Below are the band gap and lattice parameter c of 7 crystals of space group R-3m that contain nitrogen. All values were calculated at the BEEF-vdW level with VASP.

```
crystal    band gap (eV)   c (Å)
BaZrN2              0.00  18.966
ZrPbN2              0.21  18.370
SrZrN2              0.38  17.837
CaZrN2              0.58  16.895
MgZn3C4N8           2.06  14.159
ZnCN2               2.15  14.119
CdCN2               2.34  14.681
```

ZnCN2 shows the smallest lattice parameter c (14.119 Å), and BaZrN2 the largest (18.966 Å). On the whole, the band gap runs against the lattice parameter c: where the lattice parameter c is larger, the band gap is usually smaller. One departure from the trend: CdCN2 has a larger lattice parameter c than MgZn3C4N8 (14.681 Å versus 14.159 Å), while its band gap is larger (2.34 eV versus 2.06 eV).